Density of states near the Fermi level and substitution energy of tantalum-doped crystals

For 16 tantalum-doped crystals, density of states near the Fermi level and substitution energy were calculated with r2SCAN, using VASP. The table gives the results.

| crystal | crystal structure | defect | DOS within 0.4 eV of the Fermi level (states/eV per atom) | substitution energy (eV) |
|---|---|---|---|---|
| ZrHfH4 | Imma | Ta-doped, cell of 24 atoms | 0.25 | 1.82 |
| TiAu2 | I4/mmm | Ta-doped, cell of 27 atoms | 0.50 | 1.38 |
| V2CN | P4/mmm | Ta-doped, cell of 32 atoms | 0.64 | 0.13 |
| Ba2Nb5O9 | P4/mmm | Ta-doped, cell of 32 atoms | 0.18 | 0.08 |
| W | bcc | Ta-doped, cell of 32 atoms | 0.43 | -0.55 |
| Ti | fcc | Ta-doped, cell of 27 atoms | 1.54 | 0.19 |
| LuH2 | fluorite | Ta-doped, cell of 24 atoms | 0.19 | 2.15 |
| TiNbB2 | Amm2 | Ta-doped, cell of 28 atoms | 0.35 | -0.06 |
| W2B | I4/mcm | Ta-doped, cell of 24 atoms | 0.48 | -0.61 |
| WMo | C2/m | Ta-doped, cell of 24 atoms | 0.49 | -0.54 |
| NbRu3 | Cu3Au type | Ta-doped, cell of 32 atoms | 1.06 | -0.17 |
| TiMo7 | Cmmm | Ta-doped, cell of 32 atoms | 0.50 | 0.14 |
| ZrHfN2 | P-6m2 | Ta-doped, cell of 36 atoms | 0.25 | 1.50 |
| ScAl | CsCl type | Ta-doped, cell of 32 atoms | 0.52 | 1.49 |
| HfWO4 | Cmmm | Ta-doped, cell of 24 atoms | 0.49 | -3.66 |
| ZrWMo2Si4 | Pmm2 | Ta-doped, cell of 32 atoms | 0.46 | -0.54 |

Sorting by density of states near the Fermi level does not bring out any clear order in substitution energy. Of all entries, Ta-doped Ti shows the highest density of states near the Fermi level (1.54 states/eV per atom) and Ta-doped Ba2Nb5O9 the lowest (0.18 states/eV per atom).